**Crystals that contain aluminium: Young's modulus, elastic constant C13 and density**

Given: the Young's modulus, elastic constant C13 and density of 12 crystals that contain aluminium, as calculated with SevenNet-l3i5+D3(BJ) in SevenNet 0.13.0. Unlike the other columns, the mean atomic mass comes from the formula, not from the calculations.

```
crystal        structure  Young's modulus (GPa)  mean atomic mass (u)  C13 (GPa)  density (g/cm³)
Al4SbAs3            P3m1                  69.72                    57         42              3.9
AlAgS2             I-42d                  38.91                    50         63              4.0
Sc4AlN5           I4/mmm                 364.71                    28        121              4.3
Sc3Zn2AlO8          R-3m                 188.18                    30         96              4.4
RbHf2AlS6         P4/mmm                  82.78                    66         26              4.4
ZnAl2SnO6          P-3m1                 142.16                    33         69              5.0
AlIn3As4            P3m1                  59.98                    84         39              5.1
Al2GaInN4          P-42m                 225.19                    37        138              5.2
Y2Al3GaIn2O12         R3                 196.43                    38        111              5.6
AlSbTeSe2            R3m                  37.06                    87         25              5.8
ZnAlTlO4             R3m                 120.69                    52        117              7.1
LaAl2BiO6         P4/mmm                 290.84                    50        153              7.7
```

Crystals with a higher Young's modulus mostly have a higher elastic constant C13. An exception: RbHf2AlS6 has a higher Young's modulus than AlAgS2 (82.78 GPa against 38.91 GPa), and still its elastic constant C13 of 26 GPa is lower than that of AlAgS2, 63 GPa. Split the table: 5 crystals contain oxygen, with a mean elastic constant C13 of 109 GPa. The others average 65 GPa.